## Calculated mean nearest-neighbour distance and formation energy of crystals of space group Cm

The following table contains calculated mean nearest-neighbour distance and formation energy for 10 crystals of space group Cm. The calculations were done with PBEsol in GPAW.

| crystal | mean nearest-neighbour distance (Å) | formation energy (eV/atom) |
|---|---|---|
| Sr4IBr7 | 3.0405 | -2.2149 |
| Zr4SiGe7 | 2.6623 | -0.7098 |
| ZnCd4Se4S | 2.5208 | -0.5915 |
| Mo3Si5Ge | 2.5941 | -0.5285 |
| Cs4Si2AsP3 | 2.7721 | -0.5141 |
| HfTiTa2Si8 | 2.5142 | -0.5037 |
| MnCdSe2 | 2.5164 | -0.3927 |
| Ge2SnSe3 | 2.6840 | -0.3025 |
| Pt2SiGe3 | 2.3808 | -0.0945 |
| ZrSiC2 | 1.9750 | -0.0052 |

Looking at the mean nearest-neighbour distances and formation energies together, a larger mean nearest-neighbour distance is mostly accompanied by a lower formation energy. The tendency does not hold for Ge2SnSe3 and ZnCd4Se4S. The mean nearest-neighbour distance of Ge2SnSe3 is larger (2.6840 Å, against 2.5208 Å for ZnCd4Se4S). Its formation energy is higher (-0.3025 eV/atom, against -0.5915 eV/atom).